### Crystals of four elements compared by effective hole mass, minimum direct gap and volume per atom

The following table gives calculated effective hole mass, minimum direct gap and volume per atom for 8 crystals of four elements. The calculations used PBEsol and were carried out in VASP.

```json
[
  {"crystal": "KNa4AuSb2 (R-3m)", "hole mass (mₑ)": 0.34, "minimum direct gap (eV)": 0.9, "volume per atom (Å³)": 28.9},
  {"crystal": "Al2InSb2As (Cm)", "hole mass (mₑ)": 0.12, "minimum direct gap (eV)": 0.5, "volume per atom (Å³)": 28.6},
  {"crystal": "HfGe2SnO8 (P2/m)", "hole mass (mₑ)": 1.47, "minimum direct gap (eV)": 1.4, "volume per atom (Å³)": 10.9},
  {"crystal": "KScHf2O6 (Amm2)", "hole mass (mₑ)": 1.76, "minimum direct gap (eV)": 3.7, "volume per atom (Å³)": 13.5},
  {"crystal": "Sc3Al3WO12 (R3)", "hole mass (mₑ)": 5.89, "minimum direct gap (eV)": 3.4, "volume per atom (Å³)": 10.4},
  {"crystal": "ScTi2AuO6 (Pmm2)", "hole mass (mₑ)": 1.42, "minimum direct gap (eV)": 1.9, "volume per atom (Å³)": 11.9},
  {"crystal": "K2YTe2F (Cmmm)", "hole mass (mₑ)": 0.53, "minimum direct gap (eV)": 1.4, "volume per atom (Å³)": 30.4},
  {"crystal": "AlGa2AsP2 (Cm)", "hole mass (mₑ)": 0.22, "minimum direct gap (eV)": 1.6, "volume per atom (Å³)": 21.0}
]
```

Of the crystals listed, K2YTe2F has the largest volume per atom (30.4 Å³) and Sc3Al3WO12 has the smallest volume per atom (10.4 Å³). The table shows an inverse tendency between volume per atom and effective hole mass. A larger volume per atom mostly comes with a smaller effective hole mass. K2YTe2F and Al2InSb2As go against this tendency. The volume per atom of K2YTe2F (30.4 Å³) is larger than that of Al2InSb2As (28.6 Å³), yet its effective hole mass (0.53 mₑ) is larger than the effective hole mass of Al2InSb2As (0.12 mₑ).